# Ionisation energy, minimum direct gap and electron affinity of films with (100) faces

Each row is one of 12 films with (100) faces, with its calculated ionisation energy, minimum direct gap and electron affinity. The method was PBE, and the program was CP2K. Before these calculations, each structure was relaxed with r2SCAN.

\begin{tabular}{lrrrrr}
\hline
crystal & crystal structure & film & ionisation energy (eV) & minimum direct gap (eV) & electron affinity (eV) \\
\hline
BaSrF4(100) & P4/nmm & 8.4 Å & 6.383 & 5.548 & 0.8 \\
ZrO2(100) & P4\_2/nmc & 10.8 Å & 6.010 & 3.562 & 2.5 \\
TiSiO4(100) & C2/m & 8.9 Å & 5.811 & 1.669 & 4.4 \\
Ag3PS4(100) & Pmn2\_1 & 7.5 Å & 5.730 & 2.095 & 3.7 \\
Sr2MgWO6(100) & I4/m & 11.1 Å & 5.455 & 1.912 & 3.5 \\
ScIn2N3(100) & Cmc2\_1 & 16.0 Å & 5.455 & 1.379 & 4.2 \\
AlGa2As3(100) & Imm2 & 6.0 Å & 5.138 & 0.796 & 4.8 \\
GaIn3Te4(100) & I-42m & 8.3 Å & 5.079 & 0.655 & 4.5 \\
AlIn2As3(100) & I-4m2 & 8.4 Å & 4.993 & 1.078 & 3.9 \\
Hg3Te2Se(100) & I-4m2 & 9.0 Å & 4.949 & 0.597 & 4.4 \\
KMgBi(100) & P4/nmm & 4.9 Å & 3.057 & 0.775 & 2.3 \\
YScN2(100) & P4/nmm & 10.1 Å & 2.998 & 0.740 & 2.4 \\
\hline
\end{tabular}

Crystals with a larger minimum direct gap tend to have a higher ionisation energy. KMgBi(100) and GaIn3Te4(100) go against this. KMgBi(100) has the larger minimum direct gap (0.775 eV against 0.655 eV) but the lower ionisation energy (3.057 eV against 5.079 eV).

YScN2(100) and Hg3Te2Se(100) are another exception. YScN2(100) has the larger minimum direct gap, 0.740 eV against 0.597 eV. Yet its ionisation energy is lower, 2.998 eV against 4.949 eV. At the top for ionisation energy stands BaSrF4(100), with 6.383 eV. At the bottom stands YScN2(100), with 2.998 eV.